For 15 crystals that contain magnesium, the density, volume per atom, Debye temperature and Poisson's ratio were calculated with PET-OMAD-S, using UPET 0.3.1. The results are given in the following table.

| crystal | structure | density (g/cm³) | volume per atom (Å³) | elastic Debye temperature (K) | Poisson's ratio |
|---|---|---|---|---|---|
| KMgF3 | cubic perovskite | 3.1 | 12.72 | 540.65 | 0.2368 |
| NaMgAs | P4/nmm | 3.0 | 22.78 | 292.52 | 0.2575 |
| K2MgZnF6 | Fm-3m | 3.6 | 13.02 | 468.65 | 0.2730 |
| MgTl | CsCl type | 8.1 | 23.53 | 133.39 | 0.3748 |
| SrMgSi | P4/nmm | 3.1 | 25.07 | 363.45 | 0.1958 |
| Mg3ZnTe4 | P-43m | 4.2 | 31.95 | 185.33 | 0.3439 |
| Mg4CdS5 | I-4m2 | 2.7 | 22.96 | 298.74 | 0.3626 |
| MgW2 | cubic Laves | 12.3 | 17.68 | 334.91 | 0.2942 |
| Mg4SiGe | P4/mmm | 2.6 | 21.24 | 459.79 | 0.1960 |
| MgCdGe2O6 | Pmn2_1 | 6.4 | 9.84 | 625.41 | 0.2775 |
| CaMg2Sb2 | P-3m1 | 4.0 | 27.69 | 281.32 | 0.2272 |
| MgS | rock salt | 2.7 | 17.35 | 568.84 | 0.1970 |
| MgCdTe2 | P-4m2 | 4.8 | 33.78 | 157.61 | 0.3658 |
| Mg2Cd2P2BrCl | C2 | 3.4 | 27.24 | 190.01 | 0.3305 |
| MgPb3S4 | Pm-3m | 6.7 | 24.09 | 244.87 | 0.2804 |

In most cases, a larger volume per atom was accompanied by a lower Debye temperature. A comparison of CaMg2Sb2 and MgTl gave a contrary result: CaMg2Sb2 had a larger volume per atom (27.69 Å³, against 23.53 Å³ for MgTl), but its Debye temperature was higher (281.32 K, against 133.39 K). The tendency was also broken by SrMgSi, whose volume per atom of 25.07 Å³ was larger than the 22.78 Å³ of NaMgAs, even though its Debye temperature was higher, at 363.45 K compared with 292.52 K for NaMgAs.